The table below lists the maximum zone-centre phonon frequency without LO shift, minimum optical phonon frequency, density of states near the Fermi level and volume per atom of 6 crystals of space group Cmme, all calculated with PBEsol in VASP 6.6.1.

```
crystal  max. phonon at Γ, no LO shift (cm⁻¹)  min. optical phonon at Γ (cm⁻¹)  DOS within 0.2 eV of the Fermi level (states/eV per atom)  volume per atom (Å³)
WMo                                    257.18                              104                                                      0.549                 15.54
Al2CuRu                                491.49                              118                                                      0.481                 13.13
NbMo                                   252.73                              108                                                      0.632                 16.32
TiMo                                   232.82                               77                                                      1.390                 15.78
CuHgO                                  649.38                             -210                                                      0.370                 17.55
Al2CoCu                                523.64                              108                                                      0.116                 12.13
```

The density of states near the Fermi level ranges from 0.116 states/eV per atom for Al2CoCu up to 1.390 states/eV per atom for TiMo. As a rule of thumb, the density of states near the Fermi level runs against the maximum zone-centre phonon frequency without LO shift here. A crystal whose maximum zone-centre phonon frequency without LO shift is higher mostly has a density of states near the Fermi level that is lower. One exception is CuHgO. Its maximum zone-centre phonon frequency without LO shift of 649.38 cm⁻¹ is higher than the 523.64 cm⁻¹ of Al2CoCu, but its density of states near the Fermi level, at 0.370 states/eV per atom, is higher than that of Al2CoCu, at 0.116 states/eV per atom. On average, the density of states near the Fermi level is 0.857 states/eV per atom for the 3 crystals that contain molybdenum and 0.322 states/eV per atom for the remaining ones. The table gives the phonon frequencies of the structure. Where a frequency appears with a minus sign, it is in fact imaginary, and the structure in this form is unstable.